## Data on band gap and formation energy for crystals that contain oxygen

The table below holds the band gap and formation energy of 14 crystals that contain oxygen, obtained from PBEsol calculations performed in GPAW 26.7.0. The column of mean atomic mass is derived from the formula alone.

```
crystal	band gap (eV)	mean atomic mass (u)	formation energy (eV/atom)
HfSnO3 (Pnma)	2.26	69.04	-2.5165
Y2PtSnO6 (R-3)	0.00	58.76	-2.1232
KTaO3 (Pnma)	1.70	53.61	-2.4638
RuO2 (rutile)	0.00	44.36	-1.1158
GeSnO4 (R-3m)	2.00	42.56	-1.3538
Sc2CdSnO6 (P-6m2)	0.00	41.70	-2.2768
NbO2 (C2/m)	0.00	41.63	-2.6154
Sr3P2O8 (R-3m)	5.58	34.83	-2.9476
TiNbO4 (P-42_1m)	0.00	34.13	-2.8663
SrCrO4 (P2_1/c)	2.74	33.94	-2.4188
TiO (WC type)	0.00	31.93	-2.6002
Mg2CrMoO8 (Amm2)	2.58	27.05	-2.2387
KH2Cl3O (Pc)	2.88	23.35	-1.0787
VPO5 (Cc)	1.66	23.13	-2.2388
```

With -1.0787 eV/atom, KH2Cl3O shows the highest formation energy. Sr3P2O8 shows the lowest, with -2.9476 eV/atom. The formation energy varies without a discernible dependence on the band gap. Measured band gaps are typically larger than those obtained with PBEsol.